## Calculated lattice parameter a, formation energy and density of states near the Fermi level of crystals of space group P6/mmm that contain platinum

Below are the lattice parameter a, formation energy and density of states near the Fermi level of 14 crystals of space group P6/mmm that contain platinum. None of these numbers comes from experiment. They were all calculated in VASP 6.6.1 at the PBEsol level.

```
crystal,a (Å),formation energy (eV/atom),DOS within 0.2 eV of the Fermi level (states/eV per atom)
PtPb,5.635,-0.03,0.75
LiPt5,5.226,-0.06,0.68
AgPt3B,5.483,-0.20,0.33
NaPt3B,5.527,-0.41,0.30
ScPt5,5.192,-0.47,0.77
LiPt3B,5.443,-0.48,0.30
Li2Pt,4.143,-0.49,0.24
SrPt5,5.406,-0.50,0.58
YbPt5,5.279,-0.59,0.57
GdPt5,5.297,-0.68,0.73
LaPt3B,5.454,-0.72,0.47
LaPt5,5.378,-0.74,0.72
ThPt5,5.344,-0.79,0.75
SrGa2Pt3,5.615,-0.87,0.26
```

Look at the lattice parameter a and density of states near the Fermi level columns side by side. No clear trend appears in this set. For ScPt5 the density of states near the Fermi level is 0.77 states/eV per atom. No crystal in the table goes above that. For Li2Pt it is 0.24 states/eV per atom, and none goes below.